Table of effective electron mass and band gap for crystals that contain oxygen

Calculations with revPBE in VASP gave the effective electron mass and band gap of 9 crystals that contain oxygen. The table shows the results. These calculations start from structures relaxed beforehand with PBE. Unlike the other columns, the mean atomic mass is not computed. It is fixed by the formula.

| crystal | electron mass (mₑ) | band gap (eV) | mean atomic mass (u) |
|---|---|---|---|
| InAu7O4 (C2/m) | 0.7 | 0.5 | 130 |
| SrSc2TiO6 (R32) | 1.2 | 2.3 | 32 |
| Ba2HfTiO6 (P4/mmm) | 0.7 | 2.3 | 60 |
| GaBiO3 (R-3c) | 0.5 | 2.4 | 65 |
| SrSc2ZrO6 (R32) | 0.7 | 3.2 | 36 |
| YGaO3 (R-3c) | 0.5 | 3.8 | 41 |
| Sc3AlO6 (R3) | 2.5 | 4.4 | 26 |
| CsRbP2H4O8 (Pm) | 0.5 | 5.3 | 26 |
| SiCO4 (P2_1) | 0.6 | 6.6 | 17 |

The band gap and the mean atomic mass tend to move in opposite directions. A larger band gap usually goes with a lower mean atomic mass. YGaO3 and SrSc2TiO6 go against this trend. YGaO3 has the larger band gap of the two, 3.8 eV against 2.3 eV. Yet its mean atomic mass is higher: 41 u against 32 u. The smallest band gap belongs to InAu7O4 (0.5 eV). The largest belongs to SiCO4 (6.6 eV). Calculated with revPBE, band gaps tend to be smaller than measured values.